A comparison of mean nearest-neighbour distance and density in crystals with the fcc structure

This table reports calculated mean nearest-neighbour distance and density for 12 crystals with the fcc structure. All values come from MEAM calculations performed in LAMMPS.

```
crystal  mean nearest-neighbour distance (Å)  density (g/cm³)
Ca                                    3.9460              1.5
Y                                     3.6185              4.4
Zr                                    3.2052              6.5
Nb                                    2.9457              8.5
Ti                                    2.9225              4.5
Ag                                    2.8800             10.6
W                                     2.8367             18.9
Pd                                    2.7500             12.0
Ir                                    2.7153             22.5
Rh                                    2.6870             12.5
Fe                                    2.5541              7.9
Ni                                    2.4900              8.9
```

Of all entries, Ca has the largest mean nearest-neighbour distance and Ni the smallest mean nearest-neighbour distance, at 3.9460 Å and 2.4900 Å respectively. Crystals with a larger mean nearest-neighbour distance tend to have a lower density, although the trend is not without exceptions. An exception is W. Its mean nearest-neighbour distance (2.8367 Å) is larger than that of Fe (2.5541 Å), yet its density, 18.9 g/cm³, is higher than the 7.9 g/cm³ of Fe. Although Ir and Rh are close in mean nearest-neighbour distance, at 2.7153 Å and 2.6870 Å, their density differs markedly, being 22.5 g/cm³ and 12.5 g/cm³ respectively.